# Crystals of the CdI2 type: calculated band gaps

Using VASP with HSEsol, I calculated the band gaps of 6 crystals of the CdI2 type, as listed below. I used structures that had been relaxed beforehand with PBE+D3(BJ). Unlike the other columns, the mean atomic mass came from the formula alone.

```
crystal  band gap (eV)  mean atomic mass (u)
PtTe2              0.0                   150
ZrS2               1.4                    52
CdI2               3.2                   122
VI2                3.3                   102
VBr2               3.6                    70
VCl2               3.7                    41
```

Crystals with a larger band gap mostly had a lower mean atomic mass. This did not hold for VI2 compared with ZrS2. With a larger band gap of 3.3 eV against 1.4 eV, VI2 still had a higher mean atomic mass, 102 u against 52 u. The smallest band gap belonged to PtTe2 (0.0 eV) and the largest band gap to VCl2 (3.7 eV). Averaged over the 3 crystals that contain vanadium, the band gap was 3.5 eV. For the others the mean was 1.5 eV. Down one group, the band gap decreased at each step, as the series VCl2 3.7 eV, VBr2 3.6 eV, VI2 3.3 eV showed.